## Calculated net spin moment per atom and band gap for crystals that contain sodium

The table lists the net spin moment per atom and band gap of 15 crystals that contain sodium, calculated with r2SCAN in GPAW 26.7.0.

| crystal | structure | net moment per atom (μB) | band gap (eV) |
|---|---|---|---|
| NaMnBi | P4/nmm | 0.00 | 0.785 |
| NaCrO2 | C2/m | 0.00 | 2.704 |
| NaVAgF6 | F-43m | 0.11 | 0.000 |
| NaV2O5 | Cmcm | 0.12 | 0.448 |
| NaV2O5 | Pmmn | 0.12 | 0.539 |
| Na4CuO3 | Cc | 0.12 | 0.921 |
| Na2CuF4 | P2_1/c | 0.14 | 1.577 |
| Na2IrO3 | C2/m | 0.17 | 0.000 |
| Na3Ti2CoO6 | C2/m | 0.17 | 0.741 |
| Cs2NaVCl6 | Fm-3m | 0.20 | 0.000 |
| NaNiO2 | R-3m | 0.25 | 0.000 |
| KNaMnCl6 | P312 | 0.33 | 1.742 |
| Rb2NaCoF6 | Fm-3m | 0.40 | 0.000 |
| NaCrS2 | R-3m | 0.75 | 1.761 |
| NaFeO2 | R-3m | 1.25 | 0.878 |

In this table, net spin moment per atom and band gap show no clear relation.